Below are 14 crystals of three elements. Their density and refractive index were calculated using r2SCAN+D3(BJ) as implemented in the unnamed code. The mean atomic mass column is derived from the formula and is not a result of the runs.

```
crystal                    mean atomic mass (u)  density (g/cm³)  long-wavelength refractive index
LiHO (P4/nmm)                                 8              1.6                               1.5
HfSiS4 (I4_1/amd)                            56              4.5                               2.8
ZnBe3Se4 (P-43m)                             51              4.7                               2.4
CaSnO3 (R-3)                                 41              5.2                               1.9
MgGeO3 (Cmcm)                                29              5.4                               1.9
HfSiSe4 (I4_1/amd)                           87              6.0                               3.1
TaCu3Se4 (P-43m)                             86              6.5                               2.6
HfSiO4 (I4_1/amd)                            45              7.0                               1.9
WMo3Se8 (P-6m2)                              92              7.5                               3.6
LuNbO4 (I4_1/a)                              55              7.8                               2.1
RbTaO3 (cubic perovskite)                    63              8.0                               2.3
TaBO4 (I4_1/amd)                             43              8.0                               2.2
ScAuO2 (R-3m)                                68              8.3                               2.6
TaAgO3 (cubic perovskite)                    67              9.1                               2.4
```

- On the whole, the refractive index is higher where the mean atomic mass is higher.
- The tendency does not hold for TaAgO3 against HfSiS4: the mean atomic mass is higher for TaAgO3 (67 u against 56 u), whereas its refractive index is lower (2.4 against 2.8).
- Of these crystals, WMo3Se8 has the highest refractive index, at 3.6, whilst LiHO has the lowest refractive index, at 1.5.